### Computed volume per atom and formation energy for crystals that contain ruthenium

For 8 crystals that contain ruthenium, the volume per atom and formation energy were calculated with PBEsol using VASP, and the results are collected below.

```
crystal              volume per atom (Å³)  formation energy (eV/atom)
Sc5RuN6 (P-3m1)                    10.801                      -1.696
TiNb3Al2Ru6 (P-3m1)                14.489                      -0.589
La2Fe3Ru3Si4 (P2/m)                15.340                      -0.583
Pd3RuSi3Ge (R3)                    13.783                      -0.500
Ti2Nb2CoRu3 (Fmmm)                 14.553                      -0.393
Pd5Ru2Si2Ge2 (P3m1)                14.916                      -0.361
Nb3AlRu8 (R3m)                     15.039                       0.005
Ru4GeC3 (R3m)                      12.356                       0.504
```

Compared across the table, formation energy and volume per atom follow no evident pattern. The largest volume per atom in the table belongs to La2Fe3Ru3Si4 (15.340 Å³), the smallest volume per atom to Sc5RuN6 (10.801 Å³).